The table that follows gathers 10 crystals of space group R3m together with their minimum direct gaps. The values are not measured but calculated, with PBEsol+D3 as implemented in GPAW. Before these calculations, I relaxed the structures with a different method, r2SCAN. The mean atomic mass in the table is not a result of the calculations. It follows directly from the chemical formula.

```
crystal	minimum direct gap (eV)	mean atomic mass (u)
InAlSb2	0.35	96.3
GaAlAs2	0.86	61.6
B2SbP	1.56	43.6
MgZnS2	2.33	38.5
ZnInAsTe	0.18	95.7
Al2SbP	0.38	51.7
ZnInPTe	0.41	84.7
ZnBeS2	3.11	34.6
MgZnSe2	1.55	61.9
MgZnTe2	1.26	86.2
```

A higher mean atomic mass goes, in most cases, with a smaller minimum direct gap. I note an exception in MgZnTe2 and Al2SbP. Although MgZnTe2 has a higher mean atomic mass (86.2 u) than Al2SbP (51.7 u), its minimum direct gap of 1.26 eV is larger than the 0.38 eV found for Al2SbP. If I take only the 3 crystals that contain indium, the mean minimum direct gap comes to 0.31 eV. The remaining crystals give a mean of 1.58 eV.